**Calculated extinction coefficient at 193 nm, extinction coefficient at 589 nm and refractive index at 193 nm of crystals of space group P4/mmm**

This page gathers extinction coefficient at 193 nm, extinction coefficient at 589 nm and refractive index at 193 nm for 6 crystals of space group P4/mmm. None of these numbers are measured. They come from SCAN calculations run in VASP.

```
crystal,extinction coefficient at 193 nm,extinction coefficient at 589 nm,refractive index at 193 nm
TaAg3,1.9,3.594,1.20
ZrVN2,1.5,0.673,2.52
FeRuSi4,2.9,1.688,2.67
SrCaSn2O6,0.4,0.000,2.54
RuSi2,2.5,1.175,2.71
FeSi2,3.2,2.013,2.44
```

The highest extinction coefficient at 589 nm in the table belongs to TaAg3 (3.594). The lowest extinction coefficient at 589 nm belongs to SrCaSn2O6 (0.000). If you compare pairs of crystals, the one with the higher extinction coefficient at 589 nm mostly also has the higher extinction coefficient at 193 nm. An example that breaks the pattern: TaAg3 (extinction coefficient at 589 nm 3.594, extinction coefficient at 193 nm 1.9) and FeRuSi4 (extinction coefficient at 589 nm 1.688, extinction coefficient at 193 nm 2.9). Although the extinction coefficient at 589 nm of TaAg3 is higher, its extinction coefficient at 193 nm is lower.